## Survey of formation energy, volume per atom and density across crystals of space group P-43m that contain carbon

The formation energy, volume per atom and density tabulated here were calculated for 8 crystals of space group P-43m that contain carbon. The calculations used MACE-MPA-0 and were run in MACE 0.3.16.

| crystal | formation energy (eV/atom) | volume per atom (Å³) | density (g/cm³) |
|---|---|---|---|
| Sn3C5 | 1.0595 | 13.3 | 6.49 |
| GeC7 | 0.7422 | 7.1 | 4.59 |
| GeSn3C4 | 0.6696 | 14.9 | 6.65 |
| SiSn3C4 | 0.4981 | 14.8 | 6.07 |
| Sn7C | 0.3289 | 29.4 | 5.96 |
| Si7C | 0.1695 | 17.3 | 2.50 |
| Si4GeC3 | 0.1530 | 12.8 | 3.58 |
| Ti4GeC3 | 0.0566 | 15.2 | 4.09 |

Taken as a whole, the table suggests that a higher formation energy usually accompanies a higher density. One departure from the trend involves SiSn3C4 and GeC7. The density is 6.07 g/cm³ for SiSn3C4 and 4.59 g/cm³ for GeC7, whereas the formation energy is 0.4981 eV/atom and 0.7422 eV/atom respectively, so the formation energy of SiSn3C4 is lower despite its higher density. If the table is divided according to whether the crystals contain tin, the 4 that do have a mean formation energy of 0.6390 eV/atom and the rest 0.2803 eV/atom. Of the crystals listed, Sn3C5 has the highest formation energy, at 1.0595 eV/atom, and Ti4GeC3 the lowest formation energy, at 0.0566 eV/atom.